We calculated the density of states near the Fermi level and Fermi velocity of 7 crystals that contain titanium with LDA. The runs were done in PySCF 2.15.1. The table shows the results. Before these calculations, the structures were relaxed with PBEsol. The calculations do not give the mean atomic mass. The formula does.

| crystal | structure | DOS within 0.2 eV of the Fermi level (states/eV per atom) | mean Fermi velocity (×10⁵ m/s) | mean atomic mass (u) |
|---|---|---|---|---|
| TiTaGe2 | Pmm2 | 0.44 | 5.948 | 93.52 |
| TiAlN2 | P-4m2 | 0.56 | 3.078 | 25.72 |
| TiNi2Sn | Heusler | 0.66 | 3.073 | 70.99 |
| TiAlCuIr | F-43m | 0.83 | 2.716 | 82.65 |
| TiSiSnC | Pmm2 | 0.85 | 2.377 | 51.67 |
| TiAlAgIr | F-43m | 0.85 | 2.747 | 93.73 |
| TiRh | WC type | 1.46 | 2.625 | 75.39 |

The Fermi velocity ranges from 2.377 ×10⁵ m/s for TiSiSnC to 5.948 ×10⁵ m/s for TiTaGe2. The Fermi velocity and the density of states near the Fermi level tend to move in opposite directions. A higher Fermi velocity mostly goes with a lower density of states near the Fermi level. TiAlAgIr is an exception. Its Fermi velocity is higher than that of TiAlCuIr (2.747 ×10⁵ m/s against 2.716 ×10⁵ m/s). But its density of states near the Fermi level is higher: 0.85 states/eV per atom against 0.83 states/eV per atom.